# Table of crystals that contain lanthanum with their elastic constant C44 and bulk modulus

For 11 crystals that contain lanthanum, the table gives the elastic constant C44 and bulk modulus that PBEsol calculations in SIESTA yield.

```
crystal,structure,C44 (GPa),bulk modulus (GPa)
LaZnSi,P6_3/mmc,69.99,87.4
La3InN,Pm-3m,42.71,74.7
LaAs,rock salt,29.92,72.8
La3ZrO,Pm-3m,39.68,72.6
La2P,I4/mmm,28.26,65.7
La3AlC,Pm-3m,35.89,60.1
LaIn3,Cu3Au type,33.23,57.5
LaMg2Ag,Heusler,20.41,50.2
La3InB,Pm-3m,26.00,49.6
La3AlGe,Pm-3m,12.81,43.1
La2I3Br3,P-6,24.20,29.6
```

As a rule, the bulk modulus is higher where the elastic constant C44 is higher. La3AlC runs against this tendency: its elastic constant C44 is higher than that of LaAs (35.89 GPa against 29.92 GPa), yet its bulk modulus is lower (60.1 GPa against 72.8 GPa). Of all entries, LaZnSi has the highest elastic constant C44, at 69.99 GPa, and La3AlGe the lowest elastic constant C44, at 12.81 GPa.